### Table of effective electron mass, effective hole mass and band gap for crystals of four elements

This entry lists 9 crystals of four elements together with their effective electron mass, effective hole mass and band gap, which I obtained from LDA calculations in GPAW 26.7.0. I used structures relaxed with rev-vdW-DF2 as input for these calculations. As a rule, band gaps from LDA fall short of the measured ones. Calculations like these do not show whether all of these crystals can be made, and some of them exist only on paper.

\begin{tabular}{lrrr}
\hline
crystal & electron mass (mₑ) & hole mass (mₑ) & band gap (eV) \\
\hline
Ge8Te2Se3S3 (Pm) & 0.3 & 0.3 & 0.309 \\
GeSnSeS (Pmc2\_1) & 0.3 & 0.4 & 0.444 \\
GePbPBr (Pmn2\_1) & 0.3 & 0.4 & 0.398 \\
NbReW2S8 (Pmm2) & 0.7 & 0.7 & 0.622 \\
Sn2SbS2I3 (Cmc2\_1) & 0.2 & 0.8 & 0.512 \\
GaIn2B3N6 (P-6) & 0.7 & 1.2 & 1.804 \\
Ge2SbSe2I3 (Cmcm) & 0.3 & 1.5 & 0.438 \\
PtSnP2Se6 (C2) & 0.5 & 1.9 & 0.527 \\
Ga3In2BN6 (P-6) & 0.2 & 2.2 & 0.932 \\
\hline
\end{tabular}

The band gap ranges from 0.309 eV for Ge8Te2Se3S3 to 1.804 eV for GaIn2B3N6. Where the band gap is larger, the effective hole mass tends to be larger too, with some exceptions. Compare NbReW2S8 with Ge2SbSe2I3: the first has the larger band gap (0.622 eV against 0.438 eV) and still the smaller effective hole mass (0.7 mₑ against 1.5 mₑ).